The table below lists the effective hole mass and band gap of 10 crystals that contain tellurium, all calculated with PBE in the unnamed plane-wave code.

```
crystal,structure,hole mass (mₑ),band gap (eV)
Na4MgTe2BrCl,I4mm,0.54,0.575
Sc2GeTe3Se,Imm2,0.40,0.309
MgZn2CdTe4,P-4m2,0.22,1.086
Cd8TeSe4S3,R3m,0.18,0.421
Zr2TeSO2,P2_1,0.67,1.611
Zn4Cd4TeSe3S4,Pm,0.24,0.420
Zn2CdTe3,P3m1,0.17,0.714
ZnTe,P6_3mc,0.19,1.088
Mg2Zn2Te3Se,R3m,0.28,1.228
Zn3Te2Se,P3m1,0.18,0.551
```

Sorting by band gap tells little about effective hole mass. The two look unrelated in this set. Of all the crystals here, Sc2GeTe3Se has the smallest band gap, 0.309 eV, and Zr2TeSO2 the largest, 1.611 eV. For the 5 crystals that contain selenium, the band gap averages 0.586 eV. The others average 1.015 eV.

As usual with PBE, the calculated band gaps tend to come out smaller than measured values.